The table below gives the volume per atom, density and formation energy of 9 crystals that contain zinc, all calculated with rVV10 in VASP.

```
crystal          volume per atom (Å³)  density (g/cm³)  formation energy (eV/atom)
ZnGeSe3 (R-3)                  23.820              5.2                      -0.232
Zn2SiGeSe6 (R3)                23.221              5.0                      -0.269
ZnPbSe2 (P3m1)                 30.841              5.8                      -0.457
ZnCoS2 (P-4m2)                 19.102              4.1                      -0.369
ZnPbS2 (P3m1)                  26.807              5.2                      -0.617
Zn3CdO4 (R-3m)                 11.168              6.9                      -1.365
ZnSiSe3 (R-3)                  22.596              4.9                      -0.307
ZnCoSe2 (P-4m2)                21.879              5.4                      -0.193
ZnCoTe2 (P-4m2)                26.114              6.0                      -0.006
```

Sorting by density does not sort the volume per atom in any recognizable way. Density follows from two numbers, the mean atomic mass and the volume per atom. Mass in u divided by volume in Å³, times 1.6605, gives g/cm³. The volume per atom increases step by step along ZnCoS2 19.102 Å³, ZnCoSe2 21.879 Å³, ZnCoTe2 26.114 Å³, where only one element moves down a group. The volume per atom is largest for ZnPbSe2 (30.841 Å³) and smallest for Zn3CdO4 (11.168 Å³).